The table below gives the maximum gap near the Fermi level and maximum atomic spin moment of 20 point defects in crystals that contain oxygen, which I calculated with revTPSS in VASP. Structural relaxation was done separately, with r2SCAN, before these runs.

```
crystal,crystal structure,defect,max. gap near the Fermi level (eV),max. spin moment of an atom (μB)
NbPO5,P4/nmm,"Sn-doped, cell of 28 atoms",3.2,0.55
Cr2CoO4,spinel,"Co vacancy, cell of 27 atoms",0.8,2.64
Si3GeO8,C2,"Al-doped, cell of 24 atoms",4.8,0.15
LaY2AlO6,R3,16.7% N,2.4,0.50
MgNiO2,R-3m,"H interstitial, cell of 29 atoms",0.6,1.58
Y2Si2O7,C2/m,25% Ga,4.6,0.39
SiCO4,I4_1md,"P-doped, cell of 24 atoms",1.6,0.26
CaAs2O6,P-31m,"Sn-doped, cell of 27 atoms",3.7,0.07
ZnN2O6,Pa-3,"Zn vacancy, cell of 35 atoms",3.5,0.11
ZrHfGe2O8,I-4,"Sb-doped, cell of 24 atoms",2.3,0.25
MgO2,Pa-3,"Mg vacancy, cell of 23 atoms",3.7,0.17
WO3,P6/mmm,11.1% Pt,0.3,0.53
BAsO4,I-4,"As vacancy, cell of 29 atoms",2.7,0.19
SrHfO3,Cmcm,8.33% N,2.1,0.51
CaSnO3,R-3,25% Ga,3.3,0.15
ScInO3,R-3,"Sc vacancy, cell of 39 atoms",2.6,0.52
Mg2SiSnO6,R3,"In-doped, cell of 40 atoms",3.3,0.07
ScAl2GaO6,R3,"Sn-doped, cell of 40 atoms",2.9,0.30
LiTaO3,R3c,8.33% N,1.7,0.52
Al2CdSO3,R-3m,"Ag-doped, cell of 28 atoms",1.2,0.21
```

I see a general tendency for the maximum gap near the Fermi level to decrease as the maximum atomic spin moment increases. Sn-doped NbPO5 and Ag-doped Al2CdSO3 go against this: Sn-doped NbPO5 has the larger maximum atomic spin moment of the two (0.55 μB against 0.21 μB), yet its maximum gap near the Fermi level is larger (3.2 eV against 1.2 eV). With maximum atomic spin moment values of 0.53 μB and 0.52 μB, WO3 with 11.1% Pt and the Sc vacancy in ScInO3 are almost equal in this respect, yet their maximum gap near the Fermi level differs clearly: 0.3 eV against 2.6 eV.